### Crystals of space group Cmce, volume per atom and density

Calculated values, SevenNet-l3i5 in SevenNet: volume per atom and density for 8 crystals of space group Cmce, one row per crystal. Mean atomic masses follow from the formulas alone.

```
crystal,volume per atom (Å³),mean atomic mass (u),density (g/cm³)
LaSO,19.652,62.3,5.266
Sr2SnO4,15.411,51.1,5.510
Ga,20.359,69.7,5.687
LaSeO,21.066,78.0,6.145
LaTeO,23.711,94.2,6.595
La2ZnO4,14.418,58.2,6.699
CoGe2,14.695,68.1,7.691
Ag3AuSn4,23.817,124.4,8.675
```

The volume per atom and the mean atomic mass tend to rise together in this table, although a few rows break the pattern. Compare LaSO and CoGe2. The volume per atom of LaSO is larger (19.652 Å³ against 14.695 Å³), and still its mean atomic mass is lower (62.3 u against 68.1 u). In LaSO 19.652 Å³, LaSeO 21.066 Å³, LaTeO 23.711 Å³, where only one element changes down a group, the volume per atom increases every time.